### Point defects in crystals that contain selenium compared by maximum shift of a host atom and defect formation energy

For this exercise we calculated the maximum shift of a host atom and defect formation energy of 11 point defects in crystals that contain selenium with PET-OMat-S, using UPET, and collected the results in the table.

```
crystal    crystal structure                                                                         defect  max. shift of a host atom (Å)  defect formation energy (eV)
Cd5SeS4                  R3m                                               S interstitial, cell of 31 atoms                          1.495                           1.5
TeSe5                     P1                                                   Te vacancy, cell of 29 atoms                          0.777                           1.1
CdSe                  Cmc2_1        Se vacancy, −0.8% biaxial strain in the (11-20) plane, cell of 31 atoms                          0.736                           1.1
GaSe                       –                              Se vacancy (site 2 of 3), sheet, cell of 35 atoms                          0.486                           1.4
InAuSe2                    –                       Au-on-Se antisite (4-fold site), sheet, cell of 36 atoms                          0.239                           1.7
Mg4P2Se               P4/mmm                                                    P vacancy, cell of 27 atoms                          0.216                           0.5
HgCdSe2                 P3m1                                                   Hg vacancy, cell of 35 atoms                          0.207                           1.9
Pb3SeS2               I4/mmm                            Pb vacancy (next to 5 S and 1 Se), cell of 29 atoms                          0.184                           1.8
Co3Si2SeS                R3m                              Co-on-Si antisite (8-fold site), cell of 28 atoms                          0.178                           1.0
Cd2TeSe                  R3m  Se-on-Te antisite, −1.2% biaxial strain in the (0001) plane, cell of 28 atoms                          0.133                          -0.4
Pb2SeS                  R-3m                                            Pb-on-Se antisite, cell of 28 atoms                          0.084                           2.9
```

We looked for a link between the maximum shift of a host atom and the defect formation energy in this table and found none that is clear. Of the crystals in the table, the S interstitial in Cd5SeS4 has the largest maximum shift of a host atom, 1.495 Å, and the Pb-on-Se antisite in Pb2SeS has the smallest, 0.084 Å.